## Electronic permittivity and band gap of crystals of two elements

We calculated the electronic permittivity and band gap of 6 crystals of two elements at the PBEsol+D3(BJ) level with Quantum ESPRESSO. The values are listed in the table below. The structures employed here were taken from earlier relaxations performed with PBE. The mean atomic mass is fixed by the chemical formula and is therefore not a result of the calculations.

```
crystal             electronic relative permittivity  band gap (eV)  mean atomic mass (u)
MgSe (rock salt)                                 6.7          1.722                 51.64
AlAs (zinc blende)                               9.8          1.381                 50.95
SiO2 (rutile)                                    3.5          5.020                 20.03
SrS (rock salt)                                  4.7          2.394                 59.84
BAs (zinc blende)                               10.0          1.107                 42.87
MgS (rock salt)                                  5.5          2.683                 28.18
```

The electronic permittivity and the band gap are inversely correlated in this set: a higher electronic permittivity is mostly accompanied by a smaller band gap. A comparison of MgS and SrS runs against this tendency. MgS has the higher electronic permittivity of the two (5.5 against 4.7), while its band gap (2.683 eV) is larger than that of SrS (2.394 eV). SiO2 shows the largest band gap of all entries, 5.020 eV. At the other end of the range lies BAs, with 1.107 eV.

Band gaps calculated with PBEsol+D3(BJ) are usually smaller than measured values.